This entry collects 12 crystals of space group R3m. For each one I list the effective electron mass, minimum direct gap, mean nearest-neighbour distance and effective hole mass, calculated in VASP 6.6.1 at the r2SCAN level.

```
crystal     electron mass (mₑ)  minimum direct gap (eV)  mean nearest-neighbour distance (Å)  hole mass (mₑ)
KClO3                    1.054                    5.587                                 1.77            2.66
Zn3GaInO6                0.178                    0.868                                 1.99            0.85
Al2O3                    0.382                    5.085                                 1.86            0.81
ScGaO3                   0.301                    2.654                                 2.03            0.74
Si4SnC5                  0.333                    2.898                                 1.90            0.60
LiAsSe2                  0.188                    1.421                                 2.72            0.47
Cd7Se3S4                 0.123                    1.081                                 2.58            0.38
BaAsH                    0.423                    1.453                                 2.00            0.33
Zn4CdSe3S2               0.144                    1.788                                 2.40            0.32
Al4SbAs3                 0.326                    1.202                                 2.48            0.28
SrSbH                    0.349                    1.779                                 2.14            0.25
ZnCd4Te5                 0.096                    1.136                                 2.78            0.22
```

Of all rows, ZnCd4Te5 shows the largest mean nearest-neighbour distance, at 2.78 Å. The smallest mean nearest-neighbour distance belongs to KClO3, at 1.77 Å. As a rough rule, a larger effective electron mass comes with a smaller mean nearest-neighbour distance in these crystals. One exception is Al4SbAs3: its effective electron mass is larger than that of Zn3GaInO6 (0.326 mₑ against 0.178 mₑ), yet its mean nearest-neighbour distance is larger (2.48 Å against 1.99 Å).